Using UPET 0.3.1 with PET-OMat-S, we calculated the surface energy and mean nearest-neighbour distance of 12 films that contain cobalt. Here are the numbers.

| crystal | crystal structure | film | surface energy (J/m²) | mean nearest-neighbour distance (Å) |
|---|---|---|---|---|
| Al6CoIr5(010) | Cmmm | 19.1 Å | 1.75 | 2.54 |
| Fe3Co(110) | Fm-3m | 8.0 Å | 2.45 | 2.43 |
| CoNiSi4(100) | Pmmn | 7.6 Å | 1.47 | 2.31 |
| CoNi2Si6(11-20) | P-3m1 | 3.8 Å | 1.37 | 2.30 |
| CoPt(11-20) | R-3m | 6.8 Å | 2.18 | 2.59 |
| MnCo(10-10) | R-3m | 5.6 Å | 2.66 | 2.40 |
| CoPd(100) | C2/m | 13.1 Å | 1.52 | 2.49 |
| CoNi2(0001) | CdI2 type | 18.0 Å | 1.89 | 2.46 |
| CoNiPt(010) | Imm2 | 8.9 Å | 2.27 | 2.52 |
| CoNiSiGe(001) | P2_1 | 4.5 Å | 0.93 | 2.37 |
| Nb2CoCuSn2(11-20) | P3m1 | 4.3 Å | 1.17 | 2.60 |
| FeCoNi2(110) | P4mm | 5.2 Å | 2.47 | 2.44 |

The surface energy is highest for MnCo(10-10) (2.66 J/m²) and lowest for CoNiSiGe(001) (0.93 J/m²). We see no clear link between the surface energy and the mean nearest-neighbour distance for these crystals. The mean surface energy is 1.26 J/m² for the group of 3 crystals that contain silicon, against 2.04 J/m² outside that group.